# Mean nearest-neighbour distance and density in crystals of space group Pmm2

The following table contains calculated mean nearest-neighbour distance and density for 10 crystals of space group Pmm2. The calculations used EAM as implemented in LAMMPS. The mean atomic mass given in the table derives from the formula alone.

| crystal | mean nearest-neighbour distance (Å) | density (g/cm³) | mean atomic mass (u) |
|---|---|---|---|
| FeCo | 2.450 | 8.39 | 57 |
| FeCo3Ni3Pt | 2.491 | 11.05 | 75 |
| Fe2CoNi | 2.510 | 8.37 | 57 |
| Fe3Co4Pd4Pt | 2.598 | 11.02 | 85 |
| CoCu5AgPt | 2.543 | 11.22 | 85 |
| WMo | 2.740 | 14.65 | 140 |
| Fe3Ni4Pd2Pt3 | 2.537 | 13.23 | 100 |
| Fe2Ni6Pd3Pt | 2.552 | 10.95 | 82 |
| Ag7Pd | 2.834 | 10.61 | 108 |
| CoCu | 2.508 | 8.88 | 61 |

The mean nearest-neighbour distance and the mean atomic mass tend to increase together across the table. Fe2CoNi and FeCo3Ni3Pt are one exception. Fe2CoNi has the larger mean nearest-neighbour distance of the two, 2.510 Å compared with 2.491 Å, while its mean atomic mass, 57 u, is lower than that of FeCo3Ni3Pt, 75 u. Ag7Pd has the largest mean nearest-neighbour distance in the table, 2.834 Å. The smallest value, 2.450 Å, belongs to FeCo.